For 12 crystals of space group Cmmm that contain selenium we have calculated the formation energy, volume per atom and density with PBEsol, and the runs were done in VASP. The results are tabulated below. Mean atomic masses are worked out from the formulae alone and are not part of the computed results.

```
crystal	formation energy (eV/atom)	volume per atom (Å³)	density (g/cm³)	mean atomic mass (u)
Al4TeSeO4	-1.845	12.9	4.9	37.85
Ga4TeSeO4	-0.969	14.0	6.5	54.95
TaFeSe2O2	-1.191	15.7	7.5	71.12
In4TeSeO4	-0.973	16.7	7.3	72.98
TaAsSe2O2	-1.034	17.2	7.2	74.30
TiNbSe4	-0.834	22.3	5.7	76.11
Ge3SnSe4	-0.280	22.7	6.0	81.56
Zr3HfSe8	-1.025	22.9	6.6	90.33
Ta2Se5	-0.357	27.6	6.5	108.11
Rb2Pt3Se2S2	-0.691	25.8	7.0	108.69
Cd6Te5Se	-0.278	26.3	7.3	115.95
Pb10Te5SeS4	-0.421	30.0	8.1	145.86
```

The volume per atom is largest for Pb10Te5SeS4 (30.0 Å³) and smallest for Al4TeSeO4 (12.9 Å³). On the whole, crystals with a higher mean atomic mass also have a larger volume per atom. The tendency is not without exceptions. Rb2Pt3Se2S2 goes against this: its mean atomic mass is higher than that of Ta2Se5 (108.69 u against 108.11 u), yet its volume per atom is smaller (25.8 Å³ against 27.6 Å³). Splitting the table, the 5 crystals that contain oxygen average 15.3 Å³ in volume per atom, and the rest average 25.4 Å³. The volume per atom climbs steadily down the group in Al4TeSeO4 12.9 Å³, Ga4TeSeO4 14.0 Å³, In4TeSeO4 16.7 Å³, the rest of the formula staying the same.